**Mean nearest-neighbour distance, density and formation energy for a set of crystals of three elements**

For this exercise I calculated the mean nearest-neighbour distance, density and formation energy of 8 crystals of three elements with SevenNet-l3i5, running SevenNet, and collected the results in the table below. Unlike the other columns, the mean atomic mass needs no calculation beyond the formula.

\begin{tabular}{lrrrrr}
\hline
crystal & structure & mean atomic mass (u) & mean nearest-neighbour distance (Å) & density (g/cm³) & formation energy (eV/atom) \\
\hline
NbAlN2 & P-6 & 36.98 & 2.0264 & 5.60 & -0.817 \\
SbAsO5 & C2/c & 39.53 & 1.7872 & 4.69 & -1.221 \\
CaCu2O2 & I4\_1/amd & 39.83 & 1.9399 & 4.90 & -1.403 \\
GaInN2 & Pmc2\_1 & 53.14 & 2.0236 & 6.40 & -0.202 \\
YRu2P2 & I4/mmm & 70.60 & 2.5077 & 7.41 & -1.054 \\
AlW4S8 & F-43m & 78.37 & 2.3452 & 7.26 & -0.705 \\
ZrTa3C4 & R-3m & 85.26 & 2.2523 & 12.11 & -0.718 \\
AuSbO2 & P4mm & 87.68 & 2.1944 & 9.79 & -0.441 \\
\hline
\end{tabular}

As a rule, where the mean nearest-neighbour distance is larger, the density is higher too. There are exceptions, such as YRu2P2 and ZrTa3C4: YRu2P2 has the larger mean nearest-neighbour distance (2.5077 Å against 2.2523 Å), yet its density is lower (7.41 g/cm³ against 12.11 g/cm³). AlW4S8 and AuSbO2 do not follow the tendency either: AlW4S8 has the larger mean nearest-neighbour distance (2.3452 Å against 2.1944 Å), yet its density is lower (7.26 g/cm³ against 9.79 g/cm³). The largest mean nearest-neighbour distance in the table belongs to YRu2P2 (2.5077 Å), the smallest to SbAsO5 (1.7872 Å).